## Computed maximum shift of a host atom and outward shift of the neighbours of zinc vacancies in crystals that contain oxygen

For 15 zinc vacancies in crystals that contain oxygen I ran MACE-MPA-0 calculations in MACE. The table gives the resulting maximum shift of a host atom and outward shift of the neighbours.

| crystal | crystal structure | defect | max. shift of a host atom (Å) | mean outward shift of neighbours (Å) |
|---|---|---|---|---|
| MgZn7O8 | Amm2 | Zn vacancy (site 2 of 4), cell of 31 atoms | 0.17 | 0.16 |
| Zn2Sn3O8 | P6_3mc | Zn vacancy (4-fold site), cell of 25 atoms | 0.13 | 0.11 |
| Mg4Zn3O7 | C2/m | Zn vacancy (site 2 of 2), cell of 55 atoms | 0.16 | 0.13 |
| MgZn4CdO6 | Cm | Zn vacancy (site 1 of 4), cell of 35 atoms | 0.65 | 0.35 |
| ZnBeO2 | P3m1 | Zn vacancy, cell of 35 atoms | 0.13 | 0.02 |
| Zn3GaInO6 | R3m | Zn vacancy (site 2 of 3), cell of 32 atoms | 0.30 | 0.25 |
| MgZn3O4 | P3m1 | Zn vacancy (site 2 of 3), cell of 31 atoms | 0.43 | 0.17 |
| Zn2Ni3O8 | P6_3mc | Zn vacancy (4-fold site), cell of 25 atoms | 0.03 | 0.01 |
| ScZnInO4 | R3m | Zn vacancy, cell of 27 atoms | 0.24 | 0.21 |
| InGaZnO4 | R3m | Zn vacancy, cell of 27 atoms | 0.19 | 0.17 |
| Mg2Zn2CdO5 | Cm | Zn vacancy (site 1 of 2), cell of 29 atoms | 0.27 | 0.25 |
| Zn3AlInO6 | R3m | Zn vacancy (site 2 of 3), cell of 32 atoms | 0.31 | 0.25 |
| MgZn2O3 | P3m1 | Zn vacancy (site 2 of 4), cell of 35 atoms | 0.48 | 0.24 |
| MgZn4O5 | R3m | Zn vacancy (site 4 of 4), cell of 29 atoms | 0.23 | 0.22 |
| Zn2Al3GaO8 | R-3m | Zn vacancy, cell of 27 atoms | 0.09 | 0.09 |

- The maximum shift of a host atom ranges from 0.03 Å for the Zn vacancy in Zn2Ni3O8 to 0.65 Å for the Zn vacancy in MgZn4CdO6.
- Where the outward shift of the neighbours is larger, the maximum shift of a host atom is mostly larger as well.
- The Zn vacancy in Mg2Zn2CdO5 and the Zn vacancy in MgZn3O4 go against this. The Zn vacancy in Mg2Zn2CdO5 has the larger outward shift of the neighbours (0.25 Å against 0.17 Å), yet its maximum shift of a host atom is smaller: 0.27 Å against 0.43 Å.